### Crystals that contain molybdenum: densities

For 18 crystals that contain molybdenum, we calculated the densities. The calculations used r2SCAN and were carried out in VASP. The mean atomic mass comes from the formula alone, not from the calculations.

```
crystal     structure  density (g/cm³)  mean atomic mass (u)
WMo3N2           Imm2           11.387                 83.28
HfMoS4           Cmmm            5.401                 67.11
Li4V2WMoO8        P-1            6.465                 33.59
TiIr2Mo5        P-4m2           12.316                114.01
CrW2MoO12      I4/mmm            5.521                 44.23
Ti3MoSi3Ge       Pmm2            5.566                 49.55
ZrV2MoSi4        Pmm2            5.647                 50.17
RhIrMo6         P-4m2           11.800                108.85
W2MoTeO12        Pmmm            6.000                 48.95
Mo3Sb2           R-3m            9.000                106.27
Mo4SiGe7           Pm            8.196                 76.69
AlFe2Mo        I4/mmm            7.528                 58.66
Zr3Mo2Si3    P6_3/mcm            6.715                 68.73
TiMoN          I4_1md            7.275                 52.61
Ta2NbMoP4        P3m1            9.041                 84.33
Li2VMoO4         C2/m            5.412                 28.10
NbAl6Mo2         C222            5.258                 49.63
CdMoSnO6         P312            6.093                 47.01
```

TiIr2Mo5 has the highest density in the table. The lowest belongs to NbAl6Mo2. Look down the table, and a pattern appears. A higher density generally goes with a higher mean atomic mass. Li4V2WMoO8 and HfMoS4 go against this tendency. Li4V2WMoO8 has the higher density, 6.465 g/cm³ against 5.401 g/cm³. Yet its mean atomic mass is lower, 33.59 u against 67.11 u. Why is HfMoS4 less dense than Li4V2WMoO8 despite its heavier atoms? The answer lies in volume. An atom of HfMoS4 takes up 20.633 Å³ on average. An atom of Li4V2WMoO8 takes up 8.628 Å³, and that difference outweighs the mass.